We calculate the substitution energy, distance to the site's neighbours and density of states near the Fermi level of 13 point defects in crystals that contain cobalt with r2SCAN, using the unnamed code, and collect the results in the table below.

| crystal | crystal structure | defect | substitution energy (eV) | mean distance to neighbours (Å) | DOS within 0.4 eV of the Fermi level (states/eV per atom) |
|---|---|---|---|---|---|
| Ti3Co3SiGe2 | P-6 | Sb-doped, cell of 27 atoms | 0.933 | 2.6602 | 0.690 |
| TiCoSi | P-62m | Fe-doped, cell of 27 atoms | 0.524 | 2.6056 | 0.613 |
| CoPtO2 | R-3m | Zn-doped, cell of 28 atoms | 0.334 | 2.0006 | 0.260 |
| Co2B | I4/mcm | P-doped, cell of 24 atoms | 0.318 | 2.2028 | 0.699 |
| CoSn2 | I4/mcm | Sb-doped, cell of 24 atoms | 0.186 | 3.1402 | 0.490 |
| FeCo3 | P4/mmm | Ni-doped, cell of 32 atoms | 0.115 | 2.4573 | 0.733 |
| Hf4Co7Ge6 | Im-3m | Ni-doped, cell of 34 atoms | 0.033 | 2.5001 | 0.512 |
| CoNi3Si4 | R3 | Ga-doped, cell of 32 atoms | -0.228 | 2.5781 | 0.283 |
| CoSi | CsCl type | Mn-doped, cell of 32 atoms | -0.239 | 2.3670 | 0.255 |
| Co | hcp | Al-doped, cell of 36 atoms | -0.500 | 2.5106 | 0.849 |
| Co3Mo | P6_3/mmc | Nb-doped, cell of 24 atoms | -0.632 | 2.5588 | 0.685 |
| TiCo2 | cubic Laves | Pt-doped, cell of 24 atoms | -0.693 | 2.4370 | 1.329 |
| MnCo2Sn | Heusler | Rh-doped, cell of 32 atoms | -0.863 | 2.6385 | 0.535 |

The distance to the site's neighbours and the substitution energy show no clear relation in this table. The distance to the site's neighbours is largest for Sb-doped CoSn2, at 3.1402 Å, and smallest for Zn-doped CoPtO2, at 2.0006 Å.

All defects are neutral, and their energies refer to atoms exchanged with the pure elements.